## Calculated mean nearest-neighbour distance, Young's modulus and lattice parameter b for crystals of space group P2/m that contain selenium

Here we have 6 crystals of space group P2/m that contain selenium, and for each of them the mean nearest-neighbour distance, Young's modulus and lattice parameter b as calculated with SevenNet-0+D3(BJ). The calculations were run in SevenNet.

```
crystal    mean nearest-neighbour distance (Å)  Young's modulus (GPa)  b (Å)
In4Se3S3                                2.6139                  31.21  3.859
BiSbTeSe2                               2.8712                  38.49  4.170
Bi4Te4SeS                               3.0273                  32.54  4.263
HfSnSe2S2                               2.5921                  43.31  3.744
HfPtSe4                                 2.5616                  37.37  3.723
ZrPtSe4                                 2.5687                  40.12  3.759
```

The lattice parameter b and the mean nearest-neighbour distance tend to move together. A larger lattice parameter b usually comes with a larger mean nearest-neighbour distance, but not in every case. One exception is ZrPtSe4 compared with HfSnSe2S2. Although the lattice parameter b of ZrPtSe4 is larger, at 3.759 Å against 3.744 Å, its mean nearest-neighbour distance of 2.5687 Å is smaller than the 2.5921 Å of HfSnSe2S2. The largest lattice parameter b in the table belongs to Bi4Te4SeS, at 4.263 Å, and the smallest to HfPtSe4, at 3.723 Å.